Crystals that contain lead compared by minimum optical phonon frequency, density, minimum direct gap and maximum zone-centre phonon frequency without LO shift

This table collects 6 crystals that contain lead together with their minimum optical phonon frequency, density, minimum direct gap and maximum zone-centre phonon frequency without LO shift. The values come from calculations with PBE+D3(BJ), run in VASP 6.6.1.

| crystal | structure | min. optical phonon at Γ (cm⁻¹) | density (g/cm³) | minimum direct gap (eV) | max. phonon at Γ, no LO shift (cm⁻¹) |
|---|---|---|---|---|---|
| PbF4 | I4/mmm | 108.7 | 6.1 | 2.072 | 569 |
| SiPbCS | R3m | 82.1 | 5.3 | 0.465 | 970 |
| SnPbCl6 | R3 | 38.8 | 3.8 | 2.710 | 286 |
| SnPbO2 | P4mm | 97.2 | 8.0 | 1.741 | 429 |
| PbI2 | CdI2 type | 61.2 | 6.1 | 2.183 | 111 |
| SrPbAsBr | Pmm2 | -30.8 | 4.4 | 1.116 | 180 |

Of all the crystals in the table, SnPbO2 has the highest density, 8.0 g/cm³, and SnPbCl6 has the lowest, 3.8 g/cm³. There is a tendency here: a higher minimum optical phonon frequency usually goes along with a higher density. The trend is not followed by PbF4 and SnPbO2. The minimum optical phonon frequency of PbF4 is higher (108.7 cm⁻¹, against 97.2 cm⁻¹ for SnPbO2), while the density of PbF4, at 6.1 g/cm³, is lower than the 8.0 g/cm³ of SnPbO2. A quick word on reading this table: a negative phonon frequency here stands for an imaginary frequency. It tells us that the structure is not stable in this form.